We calculated the transverse speed of sound and Poisson's ratio of 13 crystals that contain niobium with PBEsol, running the calculations in the unnamed code. The table gathers the results.

```
crystal     structure  transverse speed of sound (km/s)  Poisson's ratio
ZrNbC2         P4/nmm                              5.19            0.211
HfNb2Mo3N6      P-62m                              4.52            0.256
ZrHf2NbN4       I-4m2                              3.85            0.263
Zr3TiNb2N6       C2/m                              4.67            0.264
NbO2         I4_1/amd                              4.17            0.280
NbWO4           I-4m2                              3.63            0.282
NaNbO3            R3c                              3.39            0.303
Nb3Ir           Pm-3n                              3.04            0.304
NbWMo2        Heusler                              3.13            0.305
Nb2Co3Mo         R-3m                              3.42            0.307
TiNbSi2          Immm                              3.56            0.308
TaNbO4           Cmmm                              3.57            0.326
TiTa8NbMo2        P-1                              2.14            0.355
```

The highest Poisson's ratio belongs to TiTa8NbMo2 (0.355), the lowest to ZrNbC2 (0.211). There is a tendency here, though not a strict law. A higher Poisson's ratio generally goes with a lower transverse speed of sound. Not every pair follows this rule. TaNbO4 has a higher Poisson's ratio than Nb3Ir (0.326 against 0.304), yet its transverse speed of sound is higher: 3.57 km/s against 3.04 km/s. A mean Poisson's ratio of 0.246 for the 3 crystals that contain zirconium stands against 0.303 for all the others.

Calculations like these do not tell us whether all of these crystals can actually be made. Some of them exist only on paper.